### Maximum atomic spin moment, mean nearest-neighbour distance and surface energy for a set of films with (0001) faces

The following table gathers 9 films with (0001) faces, together with their maximum atomic spin moment, mean nearest-neighbour distance and surface energy as calculated at the PBE level in VASP 6.6.1.

| crystal | crystal structure | film | max. spin moment of an atom (μB) | mean nearest-neighbour distance (Å) | surface energy (J/m²) |
|---|---|---|---|---|---|
| Fe3Re(0001) | P6_3/mmc | 4.0 Å | 0.9 | 2.393 | 2.739 |
| Fe3Co2(0001) | R-3m | 8.2 Å | 2.6 | 2.363 | 2.570 |
| FeCo2(0001) | CdI2 type | 6.2 Å | 2.5 | 2.476 | 2.131 |
| Co(0001) | P6_3/mmc | 14.1 Å | 1.7 | 2.443 | 2.070 |
| V2O3(0001) | R-3c | 4.8 Å | 1.9 | 1.835 | 1.416 |
| Co3Ir(0001) | P6_3/mmc | 4.1 Å | 1.8 | 2.459 | 2.057 |
| Sm(0001) | R-3m | 6.1 Å | 5.7 | 3.673 | 0.568 |
| GdCl3(0001) | P6_3/m | 8.1 Å | 6.8 | 2.713 | 0.260 |
| Tb(0001) | hcp | 5.8 Å | 5.8 | 3.400 | 0.779 |

- The maximum atomic spin moment ranges from 0.9 μB for Fe3Re(0001) up to 6.8 μB for GdCl3(0001).
- There is a general tendency in the table for the surface energy to decrease as the maximum atomic spin moment increases.
- Not every pair follows the trend. Compare Fe3Co2(0001) and Co3Ir(0001): the maximum atomic spin moment is 2.6 μB for Fe3Co2(0001) and 1.8 μB for Co3Ir(0001), while the surface energy is 2.570 J/m² and 2.057 J/m², so here the surface energy is higher for the crystal whose maximum atomic spin moment is larger.
- Averaged over the 4 crystals that contain cobalt, the maximum atomic spin moment comes to 2.1 μB, compared with 4.2 μB for the rest of the table.